**Crystals of the NiAs type: formation energy, lattice parameter c and mean nearest-neighbour distance**

Shown below are 11 crystals of the NiAs type with their formation energy, lattice parameter c and mean nearest-neighbour distance. All values were calculated with PET-OMat-S using UPET.

```
crystal  formation energy (eV/atom)  c (Å)  mean nearest-neighbour distance (Å)
AuSi                         0.1486  5.676                                2.649
MnTe                        -0.1233  6.003                                2.866
ZrGe                        -0.5923  6.845                                2.789
RhAs                        -0.3938  5.517                                2.554
ZnSe                        -0.3882  6.170                                2.694
BiSb                         0.1078  7.802                                3.212
FeTe                         0.0781  5.013                                2.616
CoSi                        -0.3654  5.013                                2.323
PtSn                        -0.5813  5.495                                2.763
ZrAs                        -1.1096  6.788                                2.763
TaC                         -0.2963  5.559                                2.281
```

The mean nearest-neighbour distance ranges from 2.281 Å for TaC to 3.212 Å for BiSb. Crystals with a larger lattice parameter c tend to have a larger mean nearest-neighbour distance as well. TaC and FeTe go against this tendency. The lattice parameter c of TaC is larger (5.559 Å against 5.013 Å), while its mean nearest-neighbour distance is smaller: 2.281 Å against 2.616 Å. AuSi is another exception: it has the larger lattice parameter c (5.676 Å against 5.495 Å for PtSn), yet its mean nearest-neighbour distance is smaller, at 2.649 Å compared with 2.763 Å.